Calculated with PBEsol in CP2K, the substitution energy, change in volume per atom and distance to the site's neighbours of 7 point defects in crystals that contain germanium are set out below.

| crystal | crystal structure | defect | substitution energy (eV) | change in volume (%) | mean distance to neighbours (Å) |
|---|---|---|---|---|---|
| Si5GeC4 | Cm | B-doped, cell of 30 atoms | 0.0 | −2.4 | 1.7297 |
| Ge | P4_32_12 | Co-doped, cell of 48 atoms | 1.7 | −2.0 | 2.3258 |
| SiGe2Sn | R3m | Al-doped, cell of 28 atoms | −0.1 | −1.8 | 2.4741 |
| Si7Ge | P-42m | P-doped, −2.25% biaxial strain in the (001) plane, cell of 32 atoms | −0.2 | −0.4 | 2.3196 |
| Hf2Ge | I4/mcm | As-doped, cell of 24 atoms | −0.6 | −0.3 | 2.7894 |
| Si2GeSn | Pmm2 | Al-doped, cell of 24 atoms | 0.4 | 0.7 | 2.6330 |
| SrLi2HfGe2 | P-62m | Bi-doped, cell of 36 atoms | −0.2 | 1.3 | 2.7925 |

At 1.3 %, the change in volume per atom of Bi-doped SrLi2HfGe2 is the largest in the table. The change in volume per atom of B-doped Si5GeC4, at −2.4 %, is the smallest. There is a general tendency for a larger distance to the site's neighbours to be accompanied by a larger change in volume per atom. Compare Co-doped Ge with P-doped Si7Ge: the distance to the site's neighbours is 2.3258 Å for Co-doped Ge and 2.3196 Å for P-doped Si7Ge, so larger for Co-doped Ge, whereas the change in volume per atom of Co-doped Ge, −2.0 %, is smaller than that of P-doped Si7Ge, −0.4 %. With distances to the site's neighbours of 2.7894 Å and 2.7925 Å, As-doped Hf2Ge and Bi-doped SrLi2HfGe2 are hardly distinguishable by distance to the site's neighbours, yet the change in volume per atom is −0.3 % for the one and 1.3 % for the other. Each defect is neutral. Its energy is given for exchange of atoms with the pure elements.